Crystals of three elements: density, band gap and mean nearest-neighbour distance

For 10 crystals of three elements, the table gives density, band gap and mean nearest-neighbour distance as calculated with SCAN in VASP. The mean atomic mass follows directly from each formula.

| crystal | structure | mean atomic mass (u) | density (g/cm³) | band gap (eV) | mean nearest-neighbour distance (Å) |
|---|---|---|---|---|---|
| Mg2CdAu | Heusler | 89 | 8.2 | 0.000 | 2.8621 |
| AlIn2Sb3 | I-4m2 | 104 | 5.2 | 0.332 | 2.7532 |
| LiAl2Rh | Heusler | 41 | 5.1 | 0.000 | 2.5832 |
| Lu3AlC | Pm-3m | 113 | 9.0 | 0.000 | 2.5454 |
| Sc5ZrN6 | C2/m | 33 | 4.8 | 0.000 | 2.2468 |
| TaPbO3 | cubic perovskite | 87 | 11.0 | 0.000 | 2.1854 |
| TiCrC | R3m | 37 | 5.5 | 0.000 | 2.0013 |
| VWC2 | P-4m2 | 65 | 8.9 | 0.000 | 1.9764 |
| SiTeH2 | P4/mmm | 39 | 4.2 | 0.000 | 1.9424 |
| ZnCO3 | R-3c | 25 | 4.5 | 4.352 | 1.4488 |

At 2.8621 Å, the mean nearest-neighbour distance of Mg2CdAu is the largest in the table. At 1.4488 Å, that of ZnCO3 is the smallest. A larger mean nearest-neighbour distance tends to go with a higher mean atomic mass. Against this tendency, Sc5ZrN6 has a larger mean nearest-neighbour distance than VWC2 (2.2468 Å against 1.9764 Å) and yet a lower mean atomic mass (33 u against 65 u). LiAl2Rh and Lu3AlC have nearly the same mean nearest-neighbour distance, 2.5832 Å and 2.5454 Å, but clearly different mean atomic masses, 41 u and 113 u.